I ran LDA calculations in GPAW 26.7.0 for 6 crystals of space group Amm2, and the table collects the resulting minimum direct gap, density and effective hole mass.

| crystal | minimum direct gap (eV) | density (g/cm³) | hole mass (mₑ) |
|---|---|---|---|
| Al4SbAs3 | 0.738 | 4.0 | 0.22 |
| AlGa3P4 | 1.488 | 3.7 | 0.23 |
| Al4As3P | 1.278 | 3.5 | 0.26 |
| Ba2TiPbO6 | 1.467 | 7.5 | 0.67 |
| SnPbO3 | 2.705 | 9.4 | 0.88 |
| RbNa5S6 | 1.579 | 2.4 | 1.25 |

- Crystals with a larger minimum direct gap mostly turn out to have a larger effective hole mass as well.
- AlGa3P4 and Al4As3P break the pattern. With 1.488 eV, AlGa3P4 has the larger minimum direct gap (against 1.278 eV for Al4As3P), while its effective hole mass of 0.23 mₑ is smaller than the 0.26 mₑ of Al4As3P.
- If I sort the table by minimum direct gap, SnPbO3 comes out on top at 2.705 eV and Al4SbAs3 at the bottom at 0.738 eV.
- If I separate the 3 crystals that contain aluminium from the others, their mean minimum direct gap comes to 1.168 eV, compared with 1.917 eV.

LDA usually gives volumes slightly smaller than measured, and so densities slightly too high.